Here are the surface energy, density of states near the Fermi level and work function I calculated for 8 films that contain nitrogen, using PBE as implemented in Quantum ESPRESSO 7.5.

| crystal | crystal structure | film | surface energy (J/m²) | DOS within 0.2 eV of the Fermi level (states/eV per atom) | work function (eV) |
|---|---|---|---|---|---|
| AlWN2(11-20) | P3m1 | 4.5 Å | 1.514 | 0.2 | 3.4 |
| VMoN2(11-20) | P-6m2 | 8.5 Å | 2.476 | 0.5 | 4.3 |
| ZrNbN2(11-20) | P-6m2 | 6.1 Å | 2.263 | 0.6 | 3.8 |
| Hf2TiN3(010) | Immm | 4.5 Å | 1.442 | 0.6 | 2.8 |
| Nb3CN2(11-20) | P-6m2 | 6.0 Å | 2.700 | 0.6 | 4.0 |
| TiWN(11-20) | P3m1 | 7.5 Å | 2.680 | 0.7 | 3.6 |
| NbMnN(110) | I4_1md | 6.0 Å | 1.915 | 0.7 | 3.5 |
| ZrTiN(100) | Pmn2_1 | 4.8 Å | 2.206 | 1.0 | 3.4 |

The surface energy and the work function broadly go together here, so that a higher surface energy usually comes with a larger work function. Nb3CN2(11-20) and VMoN2(11-20) go against the trend. With a surface energy of 2.700 J/m², Nb3CN2(11-20) lies above VMoN2(11-20) at 2.476 J/m², while its work function is smaller, at 4.0 eV against 4.3 eV.